**Band gaps for a set of crystals of space group I-42m that contain oxygen**

We consider here 9 crystals of space group I-42m that contain oxygen, whose band gaps were computed with PBE0@PBE in GPAW 26.7.0 and are listed in the table that follows. The crystal structures had previously been relaxed with r2SCAN. The mean atomic mass is not a result of the calculations but follows directly from the chemical formula.

| crystal | band gap (eV) | mean atomic mass (u) |
|---|---|---|
| CaLi2SiO4 | 8.0 | 18.3 |
| SrCaHf2O6 | 6.8 | 58.1 |
| BaCaHf2O6 | 6.6 | 63.0 |
| SrCaZr2O6 | 6.4 | 40.6 |
| K3TaO8 | 6.3 | 35.5 |
| BaCaZr2O6 | 6.3 | 45.6 |
| K2CaSiO4 | 5.8 | 26.3 |
| SrAl2SnO6 | 3.1 | 35.6 |
| Al2SnPbO6 | 2.1 | 47.6 |

The band gap is largest for CaLi2SiO4, with 8.0 eV, and smallest for Al2SnPbO6, with 2.1 eV. One looks in vain here for a systematic link between the band gap and the mean atomic mass. The 6 crystals that contain calcium have a mean band gap of 6.7 eV, the remainder one of 3.8 eV.